Calculated distance to the site's neighbours and change in volume per atom of point defects in crystals that contain cobalt

MACE 0.3.16 calculations with MACE-MPA-0 provided the distance to the site's neighbours and change in volume per atom of the 7 point defects in crystals that contain cobalt in the table.

```
crystal,crystal structure,defect,mean distance to neighbours (Å),change in volume (%)
Co3IrSi4,R3,8.33% Ni,2.582,0.2
TiCoSb,R3m,"Sn-doped, −2% biaxial strain in the (111) plane, cell of 24 atoms",2.563,0.3
Co,hcp,4.17% Ge,2.530,0.9
Na2MnCoAs2,P-4m2,"Al-doped, cell of 24 atoms",2.431,1.3
TiCo,CsCl type,"Zr-doped, cell of 32 atoms",2.678,1.3
Co3Ni3Pt2,Pmmm,16.7% Pd,2.654,2.5
Co3Si,P6_3/mmc,"Sb-doped, cell of 24 atoms",2.573,3.2
```

The values show no systematic dependence of the change in volume per atom on the distance to the site's neighbours. The change in volume per atom is largest for Sb-doped Co3Si, at 3.2 %, and smallest for Co3IrSi4 with 8.33% Ni, at 0.2 %.